### Calculated Poisson's ratio, volume per atom, maximum zone-centre phonon frequency without LO shift and density of crystals that contain antimony

Here we look at 9 crystals that contain antimony. For each of them the table gives the Poisson's ratio, volume per atom, maximum zone-centre phonon frequency without LO shift and density, calculated with PET-MAD-S 1.6+D3(BJ) in UPET.

| crystal | Poisson's ratio | volume per atom (Å³) | max. phonon at Γ, no LO shift (cm⁻¹) | density (g/cm³) |
|---|---|---|---|---|
| TaNbSb2 (Imm2) | 0.303 | 20.980 | 246.7 | 10.24 |
| Ca2AgSb (Heusler) | 0.261 | 26.059 | 179.2 | 4.93 |
| Sb2Te3 (R-3m) | 0.245 | 32.882 | 179.9 | 6.33 |
| BiSbTe2Se (C2/m) | 0.254 | 31.917 | 173.9 | 6.92 |
| Sc2In2Sb3F3 (C2) | 0.388 | 24.893 | 410.4 | 4.95 |
| BiSbBr6 (C2) | 0.268 | 34.237 | 182.9 | 4.91 |
| TaSbO5 (Pm) | 0.345 | 13.640 | 894.0 | 6.66 |
| Al4BSb5 (Imm2) | 0.257 | 26.549 | 507.6 | 4.55 |
| ScSbTeSe2 (R3m) | 0.233 | 27.237 | 257.0 | 5.51 |

The Poisson's ratio of Sc2In2Sb3F3, 0.388, is the highest in the table, while that of ScSbTeSe2, 0.233, is the lowest. If we compare the Poisson's ratio with the volume per atom, we see a general tendency for a higher Poisson's ratio to come with a smaller volume per atom. The tendency is not without exceptions. Compare BiSbBr6 with ScSbTeSe2: the Poisson's ratio of BiSbBr6, 0.268, is higher than the 0.233 of ScSbTeSe2, and yet the volume per atom of BiSbBr6, 34.237 Å³, is larger than that of ScSbTeSe2, 27.237 Å³. On average, the Poisson's ratio is 0.244 for the 3 crystals that contain tellurium and 0.304 for the rest.